### Point defects in crystals that contain oxygen, with calculated gap between filled and empty levels, change in volume per atom and distance to the site's neighbours

For 20 point defects in crystals that contain oxygen, the gap between filled and empty levels, change in volume per atom and distance to the site's neighbours were calculated with HSE06, using the unnamed code. The results are given in the following table.

```
crystal	crystal structure	defect	gap between filled and empty levels (eV)	change in volume (%)	mean distance to neighbours (Å)
Y2Si2O7	P2_1/m	Ge-doped, cell of 44 atoms	6.743	0.90	1.7405
BaNiO2	Cmcm	6.25% Al	0.131	0.14	1.8356
HfO2	P4_2/nmc	12.5% V	2.841	-1.97	1.8421
V2O5	C2/c	5% N	1.965	1.24	1.8635
ScZn3AlO6	R3m	Ga-doped, cell of 44 atoms	0.000	0.62	1.8842
AuO	P2_1/c	N-doped, cell of 32 atoms	1.043	0.67	1.9613
AlCuO2	P6_3/mmc	Pt-doped, cell of 32 atoms	0.311	0.47	1.9848
Ca2Sn3O8	C2/m	Ta-doped, cell of 26 atoms	0.000	1.01	2.0095
InCuO2	R-3m	3.12% S	1.711	1.74	2.0120
In2O3	R-3c	6.25% Cu	2.607	-1.61	2.0532
MnNiHO3	Cmc2_1	Ag-doped, cell of 24 atoms	2.042	2.17	2.1158
BaZrO3	I4/mcm	Bi-doped, cell of 40 atoms	0.000	1.37	2.1900
LiO	P6_3/mmc	Ca-doped, cell of 72 atoms	0.000	3.59	2.2599
Bi2SeO2	I4/mmm	10% In	1.401	-1.07	2.2655
CaGe2O5	Pbam	Se-doped, cell of 32 atoms	2.628	6.14	2.2982
ZnGaNO	Pca2_1	As-doped, cell of 32 atoms	2.087	4.73	2.2999
CaWO4	I4_1/a	25% Mg	5.537	-4.23	2.3615
LiNbO3	R3c	25% Cu	2.721	1.74	2.3789
CaAl2O4	P2_1/m	Sr-doped, cell of 28 atoms	6.792	1.89	2.4895
SrZrO3	Pnma	8.33% P	1.315	8.18	2.5646
```

With a gap between filled and empty levels of 6.743 eV, Ge-doped Y2Si2O7 is close to Sr-doped CaAl2O4 (6.792 eV). The distance to the site's neighbours of the two is nonetheless quite different, 1.7405 Å for Ge-doped Y2Si2O7 and 2.4895 Å for Sr-doped CaAl2O4. No clear connection between the gap between filled and empty levels and the distance to the site's neighbours is apparent in these data.